The following table covers 15 crystals of space group P6/mmm. Their Poisson's ratio, heat capacity at 300 K and elastic constant C11 are not measured values but results of PET-OMAD-S calculations that I carried out with UPET.

| crystal | Poisson's ratio | isobaric heat capacity at 300 K (J/(K·mol of atoms)) | C11 (GPa) |
|---|---|---|---|
| Y3ZrB8 | 0.139 | 17.65 | 381.33 |
| Hf3TiB8 | 0.144 | 16.44 | 557.27 |
| YZr3B8 | 0.148 | 16.89 | 481.80 |
| ZrB2 | 0.151 | 16.74 | 512.48 |
| Hf3NbB8 | 0.157 | 16.80 | 537.97 |
| Mg3TiB8 | 0.165 | 15.94 | 468.42 |
| Mg3ScB8 | 0.170 | 16.18 | 444.81 |
| VB2 | 0.176 | 15.17 | 648.86 |
| NbB2 | 0.207 | 16.89 | 523.27 |
| TaB2 | 0.223 | 16.94 | 521.35 |
| SrZn5 | 0.271 | 25.10 | 94.71 |
| LaZn5 | 0.287 | 25.20 | 117.97 |
| CaPt5 | 0.301 | 24.38 | 272.84 |
| YRu3B2 | 0.311 | 21.32 | 345.48 |
| InNi | 0.322 | 24.19 | 184.62 |

As a tendency, the heat capacity at 300 K and the elastic constant C11 run in opposite directions: the crystals whose heat capacity at 300 K is higher mostly have an elastic constant C11 that is lower. The tendency does not hold for NbB2 and Mg3ScB8. The heat capacity at 300 K is 16.89 J/(K·mol of atoms) for NbB2 and 16.18 J/(K·mol of atoms) for Mg3ScB8, so it is higher for NbB2, whereas the elastic constant C11 of NbB2 (523.27 GPa) is higher than that of Mg3ScB8 (444.81 GPa).

Another case I found runs against the trend as well. For Hf3NbB8 the heat capacity at 300 K is 16.80 J/(K·mol of atoms) and for Mg3TiB8 it is 15.94 J/(K·mol of atoms), so Hf3NbB8 has the higher heat capacity at 300 K. Even so, the elastic constant C11 of Hf3NbB8, 537.97 GPa, is higher than that of Mg3TiB8, 468.42 GPa. Averaged over the 11 crystals that contain boron, the heat capacity at 300 K is 17.00 J/(K·mol of atoms). For the rest of the table, the mean is 24.72 J/(K·mol of atoms). At 25.20 J/(K·mol of atoms), the heat capacity at 300 K of LaZn5 is the highest in the set. The lowest heat capacity at 300 K belongs to VB2, with 15.17 J/(K·mol of atoms).